## Mean nearest-neighbour distance and band gap for a set of films that contain aluminium

The mean nearest-neighbour distance and band gap given here for 14 films that contain aluminium are calculated values, obtained with PBE in Quantum ESPRESSO 7.5.

| crystal | crystal structure | film | mean nearest-neighbour distance (Å) | band gap (eV) |
|---|---|---|---|---|
| TaAlO4(001) | C2/m | 18.6 Å | 1.88 | 3.880 |
| Al2CoCu(110) | Cmme | 4.2 Å | 2.43 | 0.000 |
| MnAlAu2(110) | Heusler | 6.8 Å | 2.76 | 0.000 |
| AlIn4P5(11-20) | R3m | 8.3 Å | 2.49 | 1.416 |
| GaAlN2(010) | Pmc2_1 | 16.5 Å | 1.90 | 2.214 |
| Ga3AlN4(010) | Cm | 6.4 Å | 1.87 | 1.972 |
| Al3Ga2As5(11-20) | R3m | 6.1 Å | 2.47 | 0.329 |
| Al3CuIr(11-20) | P3m1 | 6.3 Å | 2.49 | 0.000 |
| Sc4AlN5(100) | C2/m | 18.2 Å | 2.12 | 0.000 |
| TaAl2Ni(100) | I-4m2 | 7.6 Å | 2.54 | 0.000 |
| Al2GaInP4(010) | Cm | 9.9 Å | 2.38 | 1.127 |
| AlGaO3(0001) | R-3 | 17.9 Å | 1.88 | 3.612 |
| AlN(0001) | P6_3/mmc | 10.5 Å | 1.92 | 3.248 |
| AlNi3Ge2(100) | – | 8 Å, Al at the surface | 2.36 | 0.000 |

- Crystals with a larger band gap tend to have a smaller mean nearest-neighbour distance.
- One departure is seen for AlIn4P5(11-20), whose band gap of 1.416 eV is larger than the 0.000 eV of Sc4AlN5(100), while its mean nearest-neighbour distance of 2.49 Å is larger than the 2.12 Å of Sc4AlN5(100).
- The mean nearest-neighbour distance ranges from 1.87 Å for Ga3AlN4(010) to 2.76 Å for MnAlAu2(110).